Using GPAW at the HSE06@PBE level, we calculated the electron affinity, minimum direct gap and ionisation energy of 11 films that contain magnesium. The values are listed below. The geometries come from an earlier relaxation with PBE.

| crystal | crystal structure | film | electron affinity (eV) | minimum direct gap (eV) | ionisation energy (eV) |
|---|---|---|---|---|---|
| MgGeN2(11-20) | P3m1 | 9.7 Å | 3.9 | 1.9 | 5.77 |
| MgZn2O3(010) | Imm2 | 4.9 Å | 3.8 | 3.9 | 7.34 |
| MgZnSeS(11-20) | P3m1 | 16.1 Å | 3.5 | 3.1 | 6.66 |
| Mg2AsI(11-20) | R3m | 8.9 Å | 3.5 | 2.1 | 5.55 |
| MgCdSe2(11-20) | P3m1 | 4.3 Å | 3.4 | 3.4 | 6.80 |
| MgZnO2(11-20) | P-6m2 | 5.3 Å | 3.4 | 3.8 | 6.30 |
| Mg4ZnS5(100) | C2/m | 5.3 Å | 3.3 | 2.6 | 5.81 |
| LiMgP(10-10) | P-62m | 22.7 Å | 3.2 | 1.4 | 4.29 |
| MgF2(100) | rutile | 11.7 Å | 2.8 | 8.7 | 11.36 |
| Mg2Ge(111) | antifluorite | 14.8 Å | 2.6 | 1.3 | 3.49 |
| MgS(001) | rock salt | 10.4 Å | 2.3 | 4.3 | 6.27 |

The minimum direct gap ranges from 1.3 eV for Mg2Ge(111) to 8.7 eV for MgF2(100). On the whole, the minimum direct gap is larger where the ionisation energy is higher. MgCdSe2(11-20) and MgS(001) go against this tendency. The ionisation energy is higher for MgCdSe2(11-20) (6.80 eV) than for MgS(001) (6.27 eV), whereas the minimum direct gap of MgCdSe2(11-20), 3.4 eV, is smaller than that of MgS(001), 4.3 eV.